Volume per atom and formation energy of crystals that contain silicon

Calculated values of volume per atom and formation energy are reported here for 6 crystals that contain silicon. They were obtained with VASP at the PBE level.

```
crystal	volume per atom (Å³)	formation energy (eV/atom)
ZnSiO3 (R32)	9.2	-2.018
CdSiGeSnO7 (P1)	12.9	-1.855
Pd2Ru2Si3Ge (Pm)	14.5	-0.542
Zr3Hf2Ti3Si8 (Pmm2)	16.9	-0.498
Tm2Mn2SiGe3 (Immm)	18.1	-0.404
Tb2CoSi2 (C2/m)	19.0	-0.749
```

The values of volume per atom span the interval between 9.2 Å³, for ZnSiO3, and 19.0 Å³, for Tb2CoSi2. On the whole, the volume per atom tends to be larger where the formation energy is higher. The trend does not hold for Zr3Hf2Ti3Si8 and Tb2CoSi2. The formation energy is higher for Zr3Hf2Ti3Si8 (−0.498 eV/atom) than for Tb2CoSi2 (−0.749 eV/atom), but the volume per atom of Zr3Hf2Ti3Si8, 16.9 Å³, is smaller than the 19.0 Å³ of Tb2CoSi2.

Calculations with PBE generally overestimate volumes slightly, which leads to densities somewhat below the measured ones.